We calculated the degree of spin polarisation near the Fermi level, density of states near the Fermi level and net spin moment per atom for 12 crystals of space group P4/mmm, using r2SCAN in VASP, and collected the results in the table that follows. The starting point is a set of structures relaxed with PBEsol, a different method from the one behind these results. The mean atomic mass isn't a result of the calculations. It follows directly from the formula.

\begin{tabular}{lrrrr}
\hline
crystal & degree of spin polarisation (\%) & DOS within 0.2 eV of the Fermi level (states/eV per atom) & mean atomic mass (u) & net moment per atom (μB) \\
\hline
Sr2MnFeO6 & 65.8 & 0.099 & 38.2 & 0.699 \\
Zn2FeW & 21.4 & 0.407 & 92.6 & 0.713 \\
Fe2Ni5Pt & 55.3 & 0.595 & 75.0 & 1.297 \\
Ca2CoAg & 63.6 & 0.733 & 61.7 & 0.167 \\
Mn2Co2N & 10.2 & 0.624 & 48.3 & 1.906 \\
Mn6SiSnC2 & 34.6 & 0.791 & 50.0 & 1.515 \\
Sr2CrCuO4 & 77.3 & 0.310 & 44.3 & 0.484 \\
TiAl2BiO6 & 100.0 & 0.135 & 40.7 & 0.100 \\
LiGdAg2 & 14.3 & 0.527 & 95.0 & 1.936 \\
NbCo2Ni & 78.5 & 0.321 & 67.4 & 0.218 \\
Fe5CoNiPt & 64.3 & 0.810 & 74.0 & 2.104 \\
Fe4Co3Rh & 49.4 & 0.512 & 62.9 & 2.333 \\
\hline
\end{tabular}

On the whole, the higher the degree of spin polarisation near the Fermi level, the smaller the net spin moment per atom, as a rule rather than without fail. The tendency does not hold for every pair. Fe5CoNiPt has the higher degree of spin polarisation near the Fermi level (64.3 % against 21.4 % for Zn2FeW), yet its net spin moment per atom of 2.104 μB is larger than that of Zn2FeW, at 0.713 μB. If you split the table, the 3 crystals that contain oxygen come to a mean degree of spin polarisation near the Fermi level of 81.0 %, and the rest to 43.5 %.